Single layers, minimum direct gap and energy above the bulk

Calculated minimum direct gap and energy above the bulk for 16 single layers (PBE+D3(BJ), VASP 6.6.1).

<table>
<tr><th>crystal</th><th>minimum direct gap (eV)</th><th>energy above the bulk (J/m²)</th></tr>
<tr><td>MgCl2</td><td>6.1</td><td>0.196</td></tr>
<tr><td>MgH2O2</td><td>3.3</td><td>0.597</td></tr>
<tr><td>LiBiBr4</td><td>2.7</td><td>0.198</td></tr>
<tr><td>YBiSe2S</td><td>1.9</td><td>0.376</td></tr>
<tr><td>W3SeS5</td><td>1.9</td><td>0.556</td></tr>
<tr><td>SiGe2P3</td><td>1.8</td><td>0.433</td></tr>
<tr><td>NbBiC2</td><td>1.8</td><td>0.515</td></tr>
<tr><td>AgBiP2Se6</td><td>1.6</td><td>0.354</td></tr>
<tr><td>ZnSnTe2</td><td>1.2</td><td>0.382</td></tr>
<tr><td>ZrHf2Ti2S10</td><td>0.9</td><td>0.440</td></tr>
<tr><td>ZrHfSeS5</td><td>0.9</td><td>0.394</td></tr>
<tr><td>Ti2Sn3S10</td><td>0.9</td><td>0.370</td></tr>
<tr><td>InBi4SbTe9</td><td>0.9</td><td>0.450</td></tr>
<tr><td>ScInSe3</td><td>0.8</td><td>0.431</td></tr>
<tr><td>Mg2SiSe6S</td><td>0.8</td><td>0.331</td></tr>
<tr><td>HfTiS6</td><td>0.6</td><td>0.434</td></tr>
</table>

The largest minimum direct gap in the table is that of MgCl2 (6.1 eV), the smallest that of HfTiS6 (0.6 eV). No clear trend links the minimum direct gap to the energy above the bulk here.